We start from a table of 12 crystals of three elements. The columns give the transverse speed of sound, maximum zone-centre phonon frequency without LO shift, elastic constant C33 and elastic constant C13, which were obtained from PBE+D3(BJ) calculations run in SIESTA.

| crystal | transverse speed of sound (km/s) | max. phonon at Γ, no LO shift (cm⁻¹) | C33 (GPa) | C13 (GPa) |
|---|---|---|---|---|
| Na6BiSb (P-6m2) | 2.02 | 211.72 | 52.45 | 3.89 |
| LiAgCl2 (R-3m) | 1.82 | 295.11 | 67.03 | 35.62 |
| CaPbF4 (R-3m) | 2.19 | 313.13 | 110.39 | 56.64 |
| Mg2AsCl (R3m) | 1.84 | 326.41 | 22.08 | 16.94 |
| Al2SbAs (P3m1) | 2.88 | 364.21 | 130.89 | 30.52 |
| Li2CuBr3 (P-3m1) | 2.05 | 383.80 | 62.58 | 26.76 |
| Mg2PCl (R3m) | 2.37 | 400.18 | 32.89 | 19.53 |
| Al2AsP (R3m) | 3.77 | 429.31 | 153.77 | 40.18 |
| ZnGeN2 (R-3m) | 3.84 | 622.95 | 405.69 | 81.45 |
| MgSnN2 (R3m) | 3.25 | 644.15 | 215.59 | 54.52 |
| ZnSiN2 (R-3m) | 5.05 | 734.52 | 534.46 | 101.82 |
| MgGeN2 (R3m) | 3.77 | 793.14 | 291.25 | 51.16 |

If we sort by maximum zone-centre phonon frequency without LO shift, MgGeN2 comes out on top with 793.14 cm⁻¹ and Na6BiSb ends up last with 211.72 cm⁻¹. There is a clear tendency here: where the maximum zone-centre phonon frequency without LO shift is higher, the transverse speed of sound is usually higher too. Compare MgSnN2 and Al2AsP. MgSnN2 has the higher maximum zone-centre phonon frequency without LO shift, 644.15 cm⁻¹ against 429.31 cm⁻¹. But its transverse speed of sound, 3.25 km/s, is lower than the 3.77 km/s of Al2AsP. If we pick out the 4 crystals that contain nitrogen, their mean maximum zone-centre phonon frequency without LO shift is 698.69 cm⁻¹, compared with 340.48 cm⁻¹ for the remaining ones.